# A computational survey of mean nearest-neighbour distance and density of states near the Fermi level in crystals that contain carbon

This table collects rVV10 results for the mean nearest-neighbour distance and density of states near the Fermi level of 12 crystals that contain carbon. I performed the calculations with VASP.

```
crystal            mean nearest-neighbour distance (Å)  DOS within 0.2 eV of the Fermi level (states/eV per atom)
TaNb2CN2 (P-6m2)                                 2.247                                                      0.434
TaGeSnC (R3m)                                    2.311                                                      0.426
SnGeSiC (R3m)                                    2.174                                                      0.396
Ti4AlPbC2 (P-6m2)                                2.351                                                      0.371
TiSi3SnC3 (P3m1)                                 2.044                                                      0.349
TaW2CN2 (P-6m2)                                  2.227                                                      0.330
ZrSi3Ge2C2 (P3m1)                                2.137                                                      0.316
TaNbC (P3m1)                                     2.216                                                      0.281
LiHgB2C2 (P-3m1)                                 1.926                                                      0.238
Si3Ge2SnC2 (P3m1)                                2.167                                                      0.192
Si3Ge2PbC2 (P3m1)                                2.186                                                      0.173
Ga2CCl2 (P-3m1)                                  2.358                                                      0.120
```

Sorting the crystals by mean nearest-neighbour distance reveals no clear pattern in the density of states near the Fermi level. I find a similar mean nearest-neighbour distance for Ti4AlPbC2 and Ga2CCl2, 2.351 Å against 2.358 Å, while the density of states near the Fermi level separates them clearly, 0.371 states/eV per atom against 0.120 states/eV per atom. Averaged over the 4 crystals that contain tantalum, the density of states near the Fermi level is 0.368 states/eV per atom. The remaining crystals average 0.269 states/eV per atom.